The ionisation energy and electron affinity of sheets that contain sulfur

The table below gives the ionisation energy and electron affinity of 9 sheets that contain sulfur. All values come from PBE calculations carried out in Quantum ESPRESSO. All structures enter these calculations after a prior relaxation with PBE+D3(BJ).

| crystal | form | ionisation energy (eV) | electron affinity (eV) |
|---|---|---|---|
| Hf2TiS6 | 2 layers | 6.13 | 5.613 |
| WS2 | single layer | 5.68 | 3.755 |
| HfS2 | single layer | 6.37 | 5.098 |
| MoS2 | 3 layers | 5.31 | 4.297 |
| PtSeS | 4 layers | 4.52 | 4.476 |
| PtS2 | 3 layers | 5.41 | 4.833 |
| MoSeS | 4 layers | 5.33 | 4.663 |
| Hf3Te2SeS3 | single layer | 4.88 | 4.726 |
| HfSeS | 2 layers | 5.73 | 5.034 |

For the electron affinity, Hf2TiS6 marks the upper end of the table at 5.613 eV, and WS2 marks the lower end at 3.755 eV. On the whole, the electron affinity grows with the ionisation energy, although the trend admits exceptions. WS2 and Hf3Te2SeS3 depart from the trend. With an ionisation energy of 5.68 eV, WS2 exceeds Hf3Te2SeS3 (4.88 eV), yet the electron affinity of WS2, 3.755 eV, is smaller than that of Hf3Te2SeS3, 4.726 eV.